## Elastic constant C33, longitudinal speed of sound and mean nearest-neighbour distance for a set of crystals of space group R-3m

Below you will find 6 crystals of space group R-3m with their elastic constant C33, longitudinal speed of sound and mean nearest-neighbour distance, all of them computed with HSE06 in the unnamed code.

```
crystal	C33 (GPa)	longitudinal speed of sound (km/s)	mean nearest-neighbour distance (Å)
Ta2Al3Co	374.8	5.938	2.59
Ti3Co4Pt	355.3	5.882	2.39
Hf2AlN	261.8	5.274	2.41
Y2C	117.6	5.092	2.49
ScAuO2	383.1	5.080	2.06
SrNiF6	142.5	4.398	1.88
```

Ta2Al3Co has the largest mean nearest-neighbour distance in the table, 2.59 Å, and SrNiF6 the smallest, 1.88 Å. Looking down the columns, the crystals with the larger mean nearest-neighbour distance usually also have the higher longitudinal speed of sound. Compare Y2C and Ti3Co4Pt: the mean nearest-neighbour distance is larger for Y2C (2.49 Å, against 2.39 Å), but the longitudinal speed of sound is lower (5.092 km/s, against 5.882 km/s).